Crystals of space group P3m1: density and volume per atom

The table lists the density and volume per atom of 17 crystals of space group P3m1. All values were calculated with r2SCAN+rVV10 in the unnamed plane-wave code.

| crystal | density (g/cm³) | volume per atom (Å³) |
|---|---|---|
| Pb3I5Br | 5.97 | 41.29 |
| Sn3I5Br | 4.98 | 39.65 |
| Ge3I5Br | 4.98 | 34.56 |
| Cd2TeSe | 5.70 | 31.44 |
| InGe2SbTe5 | 6.34 | 29.69 |
| In8WSe6S | 5.97 | 27.97 |
| InGe2SbSe5 | 5.82 | 24.64 |
| WMo3Te6Se2 | 7.93 | 24.34 |
| PtWSe4 | 8.85 | 21.72 |
| MoSnSe2S2 | 5.60 | 21.59 |
| Ga2GeSb2S7 | 4.46 | 21.11 |
| Mo2Se3S | 6.39 | 19.97 |
| TiSi3O8 | 1.94 | 18.52 |
| In2B4Sb3N3 | 5.97 | 15.75 |
| AlB5Sb2N4 | 4.28 | 12.31 |
| ZrZnN2 | 6.29 | 12.19 |
| NbCrW2N4 | 12.11 | 9.75 |

The range of the density runs from 1.94 g/cm³ for TiSi3O8 to 12.11 g/cm³ for NbCrW2N4. The volume per atom and the density show no clear relation in this table. The density of a crystal follows from two numbers. One is the mean atomic mass, in u. The other is the volume per atom, in Å³. Their ratio, times 1.6605, gives g/cm³. The mean density is 8.71 g/cm³ for the 4 crystals that contain tungsten. It is 5.29 g/cm³ for the others.